We calculated the band gaps of 8 crystals that contain magnesium with PBE as implemented in GPAW, and the values are collected in the table. All crystal structures had been relaxed with PBEsol before these calculations. The mean atomic mass in the table was obtained from the chemical formula and was not a result of the calculations.

| crystal | structure | mean atomic mass (u) | band gap (eV) |
|---|---|---|---|
| MgSO | R3m | 24 | 0.0 |
| NaMg14Nb | P-6m2 | 29 | 0.0 |
| MgSnO3 | R3c | 38 | 2.5 |
| Mg4Se3S | Pm-3m | 46 | 1.9 |
| Mg4TeSe3 | P3m1 | 58 | 1.6 |
| MgPb2S3 | Pmn2_1 | 89 | 0.9 |
| MgSb2 | I4/mmm | 89 | 0.0 |
| CeLuMgGe2 | Cmmm | 97 | 0.0 |

The mean atomic mass and the band gap did not show any consistent trend with respect to each other in this set.